## Calculated minimum direct gaps for crystals of space group Imm2

We use CP2K 2026.2 to calculate, with LDA, the minimum direct gaps of 8 crystals of space group Imm2. The table collects the results. PBEsol supplies the relaxed structures on which these calculations rest. The column of mean atomic mass needs no calculation. We read it off the formula.

```
crystal	minimum direct gap (eV)	mean atomic mass (u)
Al4GaP5	1.53	33
ScAlInN3	2.02	38
Si2GeSn3N8	1.02	43
Ga2InAsP2	0.50	65
Si2Ge3Sn	0.57	65
AlGaInAs3	0.32	73
Zn3CdHgSe5	0.31	90
MgZnHgTe3	0.68	112
```

On the whole, the crystals with the larger minimum direct gap have the lower mean atomic mass. MgZnHgTe3 and Ga2InAsP2 break the tendency. The minimum direct gap is larger for MgZnHgTe3 (0.68 eV, against 0.50 eV), while the mean atomic mass is higher for MgZnHgTe3 (112 u, against 65 u). The minimum direct gap ranges from 0.31 eV for Zn3CdHgSe5 to 2.02 eV for ScAlInN3.